## A table of change in volume per atom and distance to the site's neighbours for point defects in crystals that contain oxygen

Collected here are 17 point defects in crystals that contain oxygen together with their change in volume per atom and distance to the site's neighbours, as calculated in UPET 0.3.1 with PET-OMat-S.

| crystal | crystal structure | defect | change in volume (%) | mean distance to neighbours (Å) |
|---|---|---|---|---|
| HfNbSiGeO8 | I-4m2 | 12.5% N | −0.85 | 1.7140 |
| GeO2 | P4_12_12 | H-doped, cell of 24 atoms | 2.50 | 1.7690 |
| Si3GeO8 | C2 | 6.25% N | 0.71 | 1.7759 |
| Sc2Ge2O7 | C2/m | Ga-doped, cell of 33 atoms | 0.28 | 1.8496 |
| HfSiO4 | I4_1/amd | 25% Re | 4.89 | 1.8767 |
| SiO2 | rutile | V-doped, cell of 48 atoms | 1.71 | 1.9094 |
| LiTaO3 | R3c | Al-doped, cell of 40 atoms | −0.50 | 1.9558 |
| ZrO2 | P4_2/nmc | 25% Nb, −0.5% biaxial strain in the (001) plane | −1.03 | 2.0134 |
| ZnSiO3 | R32 | 12.5% Ga | 2.14 | 2.0166 |
| TaCrO4 | Cmmm | Nb-doped, cell of 24 atoms | 0.24 | 2.0178 |
| ZrTi3O8 | Pm | Hf-doped, cell of 24 atoms | 2.59 | 2.0192 |
| RuO2 | I4_1/amd | 10% Sb | 1.56 | 2.0376 |
| LaYO3 | P3m1 | Zr-doped, cell of 30 atoms | −1.22 | 2.0667 |
| Mg2ScGa3O8 | Cm | Pb-doped, cell of 28 atoms | 6.22 | 2.2031 |
| Li2ZrO3 | C2/c | Pb-doped, cell of 36 atoms | 8.06 | 2.5213 |
| SrTiO3 | cubic perovskite | 14.3% La | 0.14 | 2.7410 |
| La3SbO3 | C2/m | 16.7% Ge | −0.33 | 3.8067 |

Sorting the crystals by distance to the site's neighbours leaves their change in volume per atom without any recognisable pattern. A mean distance to the site's neighbours of 1.7771 Å belongs to the 4 crystals that contain germanium, and one of 2.2450 Å to all the others. For Ga-doped Sc2Ge2O7 and HfSiO4 with 25% Re, the distances to the site's neighbours nearly agree at 1.8496 Å and 1.8767 Å, while the changes in volume per atom, 0.28 % and 4.89 %, are clearly apart.